**Crystals of space group Cmcm: Fermi velocity and density of states near the Fermi level**

For 6 crystals of space group Cmcm, LDA calculations in Elk yield the Fermi velocity and density of states near the Fermi level shown in the table. The crystal structures come from an earlier relaxation with r2SCAN. We take the mean atomic mass from the formula. It is not a calculation result.

| crystal | mean Fermi velocity (×10⁵ m/s) | mean atomic mass (u) | DOS within 0.2 eV of the Fermi level (states/eV per atom) |
|---|---|---|---|
| HfSi | 5.3 | 103 | 0.3 |
| ZrSi | 4.8 | 60 | 0.3 |
| AlSb | 7.2 | 74 | 0.4 |
| MoB | 5.6 | 53 | 0.5 |
| CaAg | 5.5 | 74 | 0.6 |
| ZrNi | 3.1 | 75 | 0.7 |

The table shows no clear relation between the density of states near the Fermi level and the Fermi velocity.